Current results on formation energy and net spin moment per atom for crystals of space group Cm

This report covers 14 crystals of space group Cm. For each of them I calculated the formation energy and net spin moment per atom with PBEsol in VASP 6.6.1, and the table gives the values.

| crystal | formation energy (eV/atom) | net moment per atom (μB) |
|---|---|---|
| FeAuTe2 | 0.164 | 0.000 |
| Fe6CoNi2Pd2Pt | -0.032 | 1.663 |
| Zr2TaCo3 | -0.163 | 0.154 |
| FeNiB2 | -0.414 | 0.012 |
| GaMo4Se4S4 | -0.713 | 0.063 |
| Co2WSiO7 | -1.737 | 0.545 |
| CaMgMn3O8 | -2.200 | 0.692 |
| TiV2AgO6 | -2.219 | 0.300 |
| Sc2FeSbO6 | -2.297 | 0.500 |
| Mg5CuO6 | -2.366 | 0.083 |
| TiV2MoO8 | -2.478 | 0.285 |
| LaTi2RuO6 | -2.510 | 0.300 |
| GdAlGa2O6 | -2.566 | 0.700 |
| HfTi2VO8 | -3.066 | 0.083 |

I looked for a trend between formation energy and net spin moment per atom but found none that is clear in these data. Averaged over the 3 crystals that contain cobalt, the net spin moment per atom is 0.787 μB. For the rest it is 0.274 μB.